A comparison of formation energy, mean nearest-neighbour distance and density among crystals that contain ruthenium

The table below lists the formation energy, mean nearest-neighbour distance and density of 10 crystals that contain ruthenium, calculated with r2SCAN in the unnamed code.

\begin{tabular}{lrrrr}
\hline
crystal & structure & formation energy (eV/atom) & mean nearest-neighbour distance (Å) & density (g/cm³) \\
\hline
Ba3TaRu2O9 & P4/mmm & -2.480 & 2.16 & 7.826 \\
BaRuO3 & cubic perovskite & -2.018 & 2.18 & 7.313 \\
Al12Ni2Rh6Ir3Ru & Fmm2 & -1.021 & 2.54 & 9.209 \\
Al6Co2RhRu3 & Cmmm & -0.735 & 2.52 & 7.494 \\
Ru4Si3Ge & P2\_1 & -0.551 & 2.39 & 8.728 \\
PdPtRu3Si5 & P4mm & -0.432 & 2.55 & 9.455 \\
Al2CuRu3 & P-3m1 & -0.314 & 2.55 & 8.922 \\
FeCoRuGe & F-43m & -0.205 & 2.53 & 9.565 \\
CoNiRuGe6 & Imm2 & -0.060 & 2.44 & 7.771 \\
NbCo2Ru & P4/mmm & -0.043 & 2.62 & 10.211 \\
\hline
\end{tabular}

In this set, a higher density generally comes with a larger mean nearest-neighbour distance, although the relation is not strict. The rule does not hold for every pair. Although FeCoRuGe has the higher density (9.565 g/cm³, compared with 8.922 g/cm³ for Al2CuRu3), its mean nearest-neighbour distance of 2.53 Å is smaller than the 2.55 Å of Al2CuRu3.

Likewise, Ba3TaRu2O9 has a higher density than Al6Co2RhRu3 (7.826 g/cm³ and 7.494 g/cm³), and yet the mean nearest-neighbour distance is smaller for Ba3TaRu2O9, with 2.16 Å as opposed to 2.52 Å for Al6Co2RhRu3. Of all the crystals in the table, NbCo2Ru has the largest mean nearest-neighbour distance (2.62 Å) and Ba3TaRu2O9 has the smallest mean nearest-neighbour distance (2.16 Å). A calculation of this type does not establish that a crystal can be made, and several of the crystals here exist only on paper.